Crystals of two elements: Poisson's ratio and elastic constant C11 from calculation

Using MACE, the Poisson's ratio and elastic constant C11 of the 19 crystals of two elements collected in this table were computed with MACE-MPA-0+D3(BJ).

```
crystal,Poisson's ratio,C11 (GPa)
HfO2 (P4_2/nmc),0.36,372.9
Lu2O3 (R-3c),0.29,301.7
SnO2 (rutile),0.30,228.0
WSe2 (R3m),0.23,197.7
BSb (zinc blende),0.32,194.2
SiS2 (P4_2/nmc),0.27,139.5
CdO (wurtzite),0.42,129.8
BaO (rock salt),0.28,127.4
SrS (rock salt),0.23,123.3
HfSe2 (CdI2 type),0.17,113.8
ZrSe2 (CdI2 type),0.19,107.7
BaS (rock salt),0.26,99.5
MgSe (wurtzite),0.35,74.5
Bi2Se3 (R-3m),0.31,74.1
CdS (wurtzite),0.40,71.0
KF (rock salt),0.25,69.9
B2S3 (P3_121),0.23,59.3
RbF (rock salt),0.28,57.5
AgI (wurtzite),0.43,35.2
```

The lowest Poisson's ratio is found for HfSe2 (0.17), the highest Poisson's ratio for AgI (0.43). Comparing the Poisson's ratio with the elastic constant C11 across the table reveals no systematic trend.